Let us work through a set of 11 crystals that contain fluorine. Their formation energy, effective electron mass and band gap were calculated with CP2K at the LDA level and are listed below.

```
crystal,structure,formation energy (eV/atom),electron mass (mₑ),band gap (eV)
Ca4OF6,P4_2/nmc,-3.987,0.582,4.8
Ca2Mg2OF6,Pmmn,-3.693,0.502,4.5
Mg3HgF8,Pmmm,-3.050,0.636,2.5
Cs2CdPbF6,Fm-3m,-2.610,0.642,3.3
RbNiF3,cubic perovskite,-2.336,2.374,1.1
Zn3Br4F2,I4/mmm,-1.426,0.257,1.7
Zn2CdBr4F2,I4/mmm,-1.413,0.250,1.5
ZnCd2Br4F2,P4/mmm,-1.365,0.245,1.2
ZnCd2Br4F2,I4/mmm,-1.324,0.251,1.6
Cd3Br4F2,I4/mmm,-1.321,0.245,1.6
MoAsF,R3m,-0.936,0.828,1.2
```

Now compare formation energy with band gap. On the whole, the crystals with a higher formation energy are the ones whose band gap is smaller. A departure from this is found for Cd3Br4F2 and RbNiF3. Although the formation energy of Cd3Br4F2 is higher (-1.321 eV/atom versus -2.336 eV/atom), its band gap is larger (1.6 eV versus 1.1 eV). The highest formation energy in the table belongs to MoAsF (-0.936 eV/atom). The lowest belongs to Ca4OF6 (-3.987 eV/atom). Keep in mind that LDA tends to give band gaps that are smaller than measured values.